## Table of formation energy, density and band gap for crystals of space group Cm that contain arsenic

The table below lists the formation energy, density and band gap of 10 crystals of space group Cm that contain arsenic, calculated with PBEsol in VASP.

```
crystal        formation energy (eV/atom)  density (g/cm³)  band gap (eV)
Ta5SbAs3                           -0.466             12.4          0.000
CrFeOs2Sb6As2                      -0.045              9.6          0.000
Ta3Nb2VAsP5                        -0.954              9.1          0.000
AlGa5Sb4As2                        -0.168              5.3          0.000
Ga4SbAsP2                          -0.260              4.9          0.219
Al2Ga4SbAs5                        -0.295              4.8          0.153
B4SbAsP2                           -0.032              4.6          0.484
AlGaIn2AsP3                        -0.307              4.4          0.939
Ca2Si2As2PBr3                      -0.701              3.5          0.000
Al4SbAsP2                          -0.374              3.3          0.635
```

- If you compare the density and the band gap column, you will see that a higher density mostly goes with a smaller band gap.
- Not every pair fits. Take Ga4SbAsP2 (density 4.9 g/cm³, band gap 0.219 eV) and Ca2Si2As2PBr3 (density 3.5 g/cm³, band gap 0.000 eV): Ga4SbAsP2 has the higher density, yet its band gap is larger.
- Look at the series B4SbAsP2 0.484 eV, Al4SbAsP2 0.635 eV, Ga4SbAsP2 0.219 eV. One element goes down its group, and the band gap does not change in one direction only.
- Among the crystals in the table, 6 contain phosphorus. Their mean band gap is 0.380 eV, compared with 0.038 eV for all others.

Whether all of these crystals can be made is not something these calculations can show. Some exist only as computed structures.